## Computed effective electron mass, band gap and effective hole mass for crystals that contain antimony

Calculations with RPBE, run in GPAW, provide the effective electron mass, band gap and effective hole mass of the 6 crystals that contain antimony below. The geometries rest on a prior relaxation with PBE, a different method from the one used for the values. The formula gives the mean atomic mass directly. It is not an outcome of the calculations.

```
crystal     structure  electron mass (mₑ)  mean atomic mass (u)  band gap (eV)  hole mass (mₑ)
Rb3BiSbCl9       P3m1               1.054                 64.73            2.8            1.24
K3BiSbCl9        P3m1               0.939                 54.79            2.7            0.96
Tl3BiSbCl9       P3m1               0.943                 90.21            2.6            0.91
Na3BiSbCl9       P3m1               0.965                 51.34            2.6            0.70
GaSbSe3            Cc               0.570                 85.68            1.2            1.23
BiSbSe3            Cc               0.245                113.53            0.7            0.71
```

Of all entries, Rb3BiSbCl9 has the largest effective electron mass (1.054 mₑ) and BiSbSe3 the smallest effective electron mass (0.245 mₑ). A larger effective electron mass generally goes along with a larger band gap in this table, although the trend is not strict. Na3BiSbCl9 runs against this trend. Its effective electron mass is larger than that of K3BiSbCl9 (0.965 mₑ against 0.939 mₑ), yet its band gap is smaller (2.6 eV against 2.7 eV).

Calculations of this kind do not show whether all of these crystals can be made. Some of them exist only on paper.